## Crystals of space group Cmce: volume per atom and density

We calculated volume per atom and density for 10 crystals of space group Cmce with r2SCAN, running GPAW. The values follow. The mean atomic masses are fixed by the formulas and were not calculated.

```
crystal   volume per atom (Å³)  density (g/cm³)  mean atomic mass (u)
CuO                      10.26              6.4                    40
GeO                      15.33              4.8                    44
Y2WO6                    12.87              6.6                    51
NiGe2                    14.79              7.6                    68
Ga                       19.35              6.0                    70
Sr3AlAs3                 28.87              4.2                    74
WBi2O6                   13.50              9.5                    78
RuGe2                    16.12              8.5                    82
In                       28.53              6.7                   115
Ag2AuBi2                 23.64             11.7                   166
```

- Broadly, mean atomic mass rises with volume per atom.
- The tendency fails for GeO and WBi2O6: volume per atom 15.33 Å³ against 13.50 Å³, mean atomic mass 44 u against 78 u. The crystal with the larger volume per atom, GeO, has the lower mean atomic mass.
- Averaged over the 4 crystals that contain oxygen, the volume per atom is 12.99 Å³, against 21.88 Å³ for the rest.
- The volume per atom is largest for Sr3AlAs3 and smallest for CuO.